The band gaps listed here for 7 crystals that contain indium are calculated values. We obtained them with AM05 in Quantum ESPRESSO 7.5. All crystal structures were first relaxed with LDA, and the calculations were then done on those structures. The mean atomic mass in the table is not a result of the calculations. It follows directly from the formula.

```
crystal          mean atomic mass (u)  band gap (eV)
LaScAlInO6 (R3)                    42          2.953
InS (I4/mcm)                       73          0.000
YSc2In2N5 (R3m)                    48          0.651
In3SbAsP (Imm2)                    95          0.000
InTlCo4 (P-6m2)                    92          0.000
ScZnInO4 (R3m)                     41          1.555
AgInTe2 (I-42d)                   119          0.194
```

Across the table, a larger band gap tends to go with a lower mean atomic mass. Compare AgInTe2 with InS. Although AgInTe2 has the larger band gap (0.194 eV, against 0.000 eV), its mean atomic mass of 119 u is higher than the 73 u of InS. The mean band gap is 1.720 eV among the 3 crystals that contain scandium and 0.049 eV among the others.

Keep in mind that AM05 usually gives band gaps below the measured ones.